The table lists the band gap and lattice parameter a of 6 crystals of space group Cc that contain phosphorus, calculated with PBEsol in Quantum ESPRESSO. Mean atomic masses were determined from the formulae and are not outputs of the calculations.

```
crystal,mean atomic mass (u),band gap (eV),a (Å)
TaNbP2,84,0.0,9.365
Nb2AsP,73,0.0,9.573
SrLa2P2Cl2,71,1.0,9.106
ZnSiAsP,50,1.0,7.734
PNO,20,5.0,6.592
In3AsP2,80,0.2,7.278
```

For Nb2AsP, a lattice parameter a of 9.573 Å is obtained, the largest in the table. The smallest, 6.592 Å, is obtained for PNO. The lattice parameter a and the band gap tend to move in opposite directions, a larger lattice parameter a usually being accompanied by a smaller band gap. One departure from this is found for SrLa2P2Cl2 compared with In3AsP2. The lattice parameter a is larger for SrLa2P2Cl2 (9.106 Å against 7.278 Å), but the band gap is larger (1.0 eV against 0.2 eV).

With PBEsol, band gaps are usually found to be smaller than measured values.